# Table of elastic constant C13, elastic constant C12 and density for crystals of two elements

For 11 crystals of two elements, the table reports the elastic constant C13, elastic constant C12 and density as calculated with PET-MAD-S 1.6 in UPET. The calculations do not produce the mean atomic mass. The formula alone determines it.

```
crystal,C13 (GPa),C12 (GPa),mean atomic mass (u),density (g/cm³)
SiO2 (rutile),186.7,176.49,20.0,4.27
Ta2Ga3 (P4/m),112.3,105.71,114.2,11.87
NbMo3 (P4/mmm),96.2,131.68,95.2,9.75
Zr7Nb2 (P-6m2),45.2,83.27,91.6,6.90
BN (wurtzite),44.5,126.60,12.4,3.50
SiPb3 (P3m1),27.0,29.59,162.4,7.55
Ge11Sn (P3m1),24.7,36.57,76.5,5.28
BaSb2 (P6/mmm),10.6,52.31,127.0,5.74
Cs2S (P6_3/mmc),8.3,25.99,99.3,4.33
RbC8 (P6/mmm),-4.2,95.15,20.2,2.51
SiO2 (P4_12_12),-4.3,3.68,20.0,2.31
```

As a rule, the elastic constant C12 is higher where the elastic constant C13 is higher, with some exceptions. SiPb3 runs against this trend. Its elastic constant C13 is higher than that of RbC8 (27.0 GPa against -4.2 GPa), yet its elastic constant C12 is lower (29.59 GPa against 95.15 GPa). SiO2 (rutile) shows the highest elastic constant C13 in the table, at 186.7 GPa, while SiO2 (P4_12_12) shows the lowest elastic constant C13, at -4.3 GPa.